**Crystals that contain tin: effective hole mass and band gap**

Below are 12 crystals that contain tin. For each one the table gives the effective hole mass and band gap, as calculated with r2SCAN in GPAW 26.7.0.

```
crystal            hole mass (mₑ)  band gap (eV)
Al2SnPbO6 (R3)                1.8            1.7
HfTiSn2O8 (Imm2)              1.7            2.5
HfSiGeSnO8 (Cmm2)             1.6            2.9
K2SnAs2 (Ibam)                1.4            1.3
Hf2SnPb3O9 (Amm2)             0.8            3.2
ZrHfSn2S8 (C2/m)              0.7            0.7
SrTi2SnO6 (Fm-3m)             0.7            1.7
SnS (Pnma)                    0.5            1.1
Be2GeSnP4 (I-4)               0.3            1.2
Ge4SnC (P2_1)                 0.2            0.7
Si5Sn3 (P-43m)                0.2            0.7
Ga2SnTe (I-42d)               0.1            0.3
```

Of all entries, Hf2SnPb3O9 has the largest band gap at 3.2 eV, and Ga2SnTe has the smallest band gap at 0.3 eV. Crystals with a larger band gap tend to have a larger effective hole mass as well, though there are exceptions. Exceptions exist. For Hf2SnPb3O9, the band gap is 3.2 eV and the effective hole mass 0.8 mₑ, for Al2SnPbO6 they are 1.7 eV and 1.8 mₑ, so the band gap of Hf2SnPb3O9 is larger while its effective hole mass is smaller. On average, the band gap is 2.4 eV for the 5 crystals that contain oxygen, and 0.9 eV for the others.